### Density and volume per atom for crystals of space group I4/mmm

For 15 crystals of space group I4/mmm I ran LDA calculations in the unnamed plane-wave code. The table shows the resulting density and volume per atom. The mean atomic mass in the table is taken from the formula and is not a calculation result.

```
crystal	density (g/cm³)	volume per atom (Å³)	mean atomic mass (u)
ScCo2Si2	5.64	12.89	44
Mg3Te	3.66	22.73	50
YCo2Ge2	7.89	14.82	70
Sn	7.61	25.91	119
W	19.47	15.68	184
Zn3Rh	9.65	12.86	75
BaAg2As2	7.66	21.80	101
CsH	3.43	32.40	67
CaPd2As2	7.43	18.01	81
SiO2	1.93	17.26	20
Ca	1.77	37.56	40
Na	1.15	33.32	23
ScCu2	6.82	13.96	57
HfH2	12.04	8.30	60
SnBi3	10.70	28.93	186
```

- Crystals with a higher density mostly have a higher mean atomic mass as well, though not in every case.
- One case that doesn't fit is HfH2 compared with Sn. The density of HfH2 is 12.04 g/cm³ and that of Sn is 7.61 g/cm³, but the mean atomic mass of HfH2 (60 u) is lower than the 119 u of Sn.
- The heavier atoms would make Sn denser than HfH2, but the extra room reverses that: 25.91 Å³ per atom for Sn, against 8.30 Å³ for HfH2.
- The density ranges from 1.15 g/cm³ for Na up to 19.47 g/cm³ for W.